For 10 crystals that contain silicon, Fermi velocities were calculated with LAK in VASP. The table sums up what came out. We did not relax the structures in this step. That had already been done with r2SCAN. Mean atomic mass is listed for reference only. It comes from the formula, not from the calculations.

```
crystal,structure,mean Fermi velocity (×10⁵ m/s),mean atomic mass (u)
Si2GeSn,C2/m,9.1,61.9
Nb2SiC,R-3m,4.8,56.5
TiWSiC,R3m,4.0,68.0
SiSn,R-3m,4.4,73.4
Si2GeB,C2/m,8.9,34.9
CoSi,NiAs type,5.6,43.5
ZrSiSnC,Pmm2,4.0,62.5
Si2GeC,C2/m,7.7,35.2
ZrHfSi2,Pmmm,4.7,81.5
ZrTiSi2,Pmmm,5.1,48.8
```

The mean atomic mass hardly differs between Si2GeSn (61.9 u) and ZrSiSnC (62.5 u), while the Fermi velocity clearly does (9.1 ×10⁵ m/s and 4.0 ×10⁵ m/s). Sorting by mean atomic mass mostly sorts by Fermi velocity in reverse: crystals with a higher mean atomic mass generally show a lower Fermi velocity. Compare Si2GeSn with CoSi: Si2GeSn has the higher mean atomic mass, 61.9 u against 43.5 u, and still its Fermi velocity is higher, 9.1 ×10⁵ m/s against 5.6 ×10⁵ m/s. Averaged over the 3 crystals that contain germanium, the Fermi velocity is 8.6 ×10⁵ m/s. The others average 4.7 ×10⁵ m/s.